Calculated values of mean nearest-neighbour distance and density for 10 crystals of space group P4/mmm are collected in the table. The calculations used LDA in ABINIT. The mean atomic mass needs no calculation of the crystal, since the formula fixes it.

| crystal | mean nearest-neighbour distance (Å) | density (g/cm³) | mean atomic mass (u) |
|---|---|---|---|
| HfNbC2 | 2.242 | 10.83 | 73.9 |
| BaSrHf2O6 | 2.198 | 8.31 | 67.8 |
| LiScPd2 | 2.688 | 7.56 | 66.2 |
| TaAl3 | 2.754 | 6.81 | 65.5 |
| SrCaHf2O6 | 2.177 | 7.36 | 58.1 |
| Al2Mo | 2.623 | 4.54 | 50.0 |
| LiInO | 2.116 | 6.04 | 45.9 |
| ZrVC2 | 2.175 | 6.49 | 41.5 |
| TiNbC2 | 2.171 | 6.63 | 41.2 |
| TiVC2 | 2.080 | 5.61 | 30.7 |

At the top of the range, TaAl3 reaches a mean nearest-neighbour distance of 2.754 Å. At the bottom stands TiVC2 with 2.080 Å. As a rule, a higher mean atomic mass goes with a larger mean nearest-neighbour distance in this table. HfNbC2 runs against this: its mean atomic mass is higher than that of TaAl3 (73.9 u against 65.5 u), yet its mean nearest-neighbour distance, 2.242 Å, is smaller than the 2.754 Å of TaAl3.